### Minimum direct gap, mean nearest-neighbour distance and effective hole mass for a set of crystals of space group I-4m2

Below, 15 crystals of space group I-4m2 are compared by their minimum direct gap, mean nearest-neighbour distance and effective hole mass. Every entry is a calculated result, obtained with PBEsol in VASP 6.6.1.

| crystal | minimum direct gap (eV) | mean nearest-neighbour distance (Å) | hole mass (mₑ) |
|---|---|---|---|
| LaTaSi2O8 | 3.161 | 1.744 | 1.23 |
| YTaGe2O8 | 3.733 | 1.821 | 2.58 |
| LaTi2TaO8 | 2.673 | 1.881 | 1.25 |
| B3AsP2 | 0.966 | 1.981 | 0.26 |
| Ga2BP3 | 0.567 | 2.190 | 0.23 |
| HfTiSi2S8 | 1.137 | 2.192 | 0.96 |
| Zn2CdS3 | 1.557 | 2.362 | 0.33 |
| Ga2InP3 | 1.149 | 2.394 | 0.18 |
| Al5In2P7 | 1.308 | 2.398 | 0.31 |
| MgCd2S3 | 1.641 | 2.486 | 0.41 |
| Zn3Te2S | 1.017 | 2.496 | 0.21 |
| Mg2Zn2CdSe5 | 1.359 | 2.507 | 0.35 |
| Cd2HgS3 | 0.438 | 2.530 | 0.16 |
| Zn5Te3Se2 | 0.963 | 2.532 | 0.19 |
| Al5In2Sb7 | 0.830 | 2.696 | 0.13 |

The mean nearest-neighbour distance ranges from 1.744 Å for LaTaSi2O8 to 2.696 Å for Al5In2Sb7. Where the mean nearest-neighbour distance is larger, the effective hole mass is mostly smaller. MgCd2S3 and Ga2BP3 run against this tendency. MgCd2S3 has the larger mean nearest-neighbour distance (2.486 Å against 2.190 Å), yet its effective hole mass is larger (0.41 mₑ against 0.23 mₑ).